Here you find 9 nitrogen vacancies with their defect formation energy and maximum gap near the Fermi level, all calculated with PBEsol using Quantum ESPRESSO.

```
crystal     crystal structure                                               defect  defect formation energy (eV)  max. gap near the Fermi level (eV)
Sc3GaIn3N7                R3m            N vacancy (site 2 of 7), cell of 41 atoms                         1.307                               0.418
Na2LiN3O6                Imm2            N vacancy (2-fold site), cell of 23 atoms                         1.503                               0.691
MgGeN2                   P3m1           N vacancy (next to 1 Ge), cell of 35 atoms                         1.624                               0.771
Si5SnN8                    Pm            N vacancy (site 4 of 8), cell of 27 atoms                         1.625                               1.400
Ga3In2N5                   C2            N vacancy (site 2 of 3), cell of 29 atoms                         2.435                               1.712
AlGaB4N6                   Pm            N vacancy (site 3 of 6), cell of 23 atoms                         2.500                               2.184
Sc6InN7                  C2/m            N vacancy (site 4 of 4), cell of 41 atoms                         3.761                               0.820
YSc3InN5                   Cm   N vacancy (next to 4 Sc and 2 Y), cell of 29 atoms                         3.865                               0.825
GaAlN2                   P3m1  N vacancy (next to 1 Al and 3 Ga), cell of 31 atoms                         3.930                               1.850
```

As a rule, where the maximum gap near the Fermi level is larger, the defect formation energy is higher too. There are exceptions, such as the N vacancy in Si5SnN8 and the N vacancy in Sc6InN7: the N vacancy in Si5SnN8 has the larger maximum gap near the Fermi level (1.400 eV against 0.820 eV), yet its defect formation energy is lower (1.625 eV against 3.761 eV). The defect formation energy ranges from 1.307 eV for the N vacancy in Sc3GaIn3N7 up to 3.930 eV for the N vacancy in GaAlN2.

The defects are neutral, and their energies are given for atoms exchanged with the pure elements.